# Table of elastic constant C13, elastic constant C44, lattice parameter a and band gap for crystals of space group P-6 that contain nitrogen

This table collects our PBE results for the elastic constant C13, elastic constant C44, lattice parameter a and band gap of 9 crystals of space group P-6 that contain nitrogen. We run all calculations in the unnamed code.

| crystal | C13 (GPa) | C44 (GPa) | a (Å) | band gap (eV) |
|---|---|---|---|---|
| Zr3Sn3N8 | 76.86 | 29.0 | 8.963 | 1.064 |
| Hf3Sn3N8 | 84.63 | 31.3 | 8.933 | 1.057 |
| Ti3Sn3N8 | 87.14 | 34.1 | 8.640 | 1.476 |
| Hf3Ge3N8 | 86.55 | 34.8 | 8.595 | 1.497 |
| Ge3Sn3N8 | 40.76 | 45.4 | 8.515 | 0.550 |
| Zr3Si3N8 | 81.51 | 26.5 | 8.405 | 2.091 |
| Hf3Si3N8 | 94.56 | 33.4 | 8.370 | 2.247 |
| Ti3Si3N8 | 109.68 | 51.2 | 8.080 | 1.926 |
| Si3Ge3N8 | 92.36 | 81.4 | 7.891 | 2.965 |

The band gap ranges from 0.550 eV for Ge3Sn3N8 to 2.965 eV for Si3Ge3N8. In most cases, a larger band gap goes with a smaller lattice parameter a. The tendency does not hold for Zr3Sn3N8 and Ge3Sn3N8. Although Zr3Sn3N8 has the larger band gap of the two, 1.064 eV against 0.550 eV, its lattice parameter a of 8.963 Å is larger than the 8.515 Å of Ge3Sn3N8. We split the table into the 4 crystals that contain silicon and the others. The mean band gap is 2.307 eV for the first group and 1.129 eV for the second.